The density and volume per atom of crystals that contain zirconium, as calculated

Here are 19 crystals that contain zirconium with their density and volume per atom, calculated with rev-vdW-DF2 using CP2K 2026.2. The average atomic mass column needs no calculation beyond the formula itself.

| crystal | structure | density (g/cm³) | mean atomic mass (u) | volume per atom (Å³) |
|---|---|---|---|---|
| ZrHfCl8 | P-1 | 3.42 | 55 | 26.867 |
| ZrHfSe4 | I-4m2 | 6.23 | 98 | 26.023 |
| ZrSnTe | P4/nmm | 7.47 | 113 | 25.009 |
| ZrHfTiSe6 | P3m1 | 6.06 | 88 | 24.103 |
| ZrSeS | P6_3mc | 4.68 | 67 | 23.902 |
| Sr3Zr3In2C2 | P-4m2 | 5.49 | 79 | 23.881 |
| ZrHfSe2S2 | P3m1 | 5.79 | 82 | 23.493 |
| ZrWSe4 | P3m1 | 7.01 | 98 | 23.315 |
| ZrPtSe3S | P3m1 | 6.66 | 93 | 23.070 |
| ZrHfS4 | C2/m | 4.97 | 66 | 22.178 |
| ZrTi2S6 | P-3m1 | 3.53 | 42 | 19.823 |
| ZrPtP2F2 | Pm | 5.76 | 64 | 18.561 |
| Zr2Ru3MoSi3 | Amm2 | 8.04 | 74 | 15.279 |
| Sr3ZrHfTiO9 | Amm2 | 5.93 | 48 | 13.515 |
| ZrHfC2 | R-3m | 9.70 | 73 | 12.569 |
| Zr2Nb2CN3 | R-3m | 7.58 | 53 | 11.561 |
| Zr2VWN4 | Cm | 8.96 | 59 | 10.969 |
| ZrSi5N8 | I-4 | 3.82 | 25 | 10.684 |
| Zr2SiGeO8 | I-4 | 5.51 | 34 | 10.328 |

ZrHfCl8 has the largest volume per atom in the table, at 26.867 Å³, and Zr2SiGeO8 the smallest, at 10.328 Å³. Crystals with a higher mean atomic mass mostly have a larger volume per atom as well, though not in every case. Against this, ZrPtSe3S has a higher mean atomic mass than ZrHfCl8 (93 u against 55 u), while its volume per atom is smaller: 23.070 Å³ against 26.867 Å³. Comparing ZrHfC2 with ZrTi2S6 also breaks the pattern. With 73 u, ZrHfC2 has the higher mean atomic mass of the two (against 42 u for ZrTi2S6), while its volume per atom of 12.569 Å³ is smaller than the 19.823 Å³ of ZrTi2S6. Averaged over the 3 crystals that contain nitrogen, the volume per atom comes to 11.071 Å³. For the rest it is 20.745 Å³.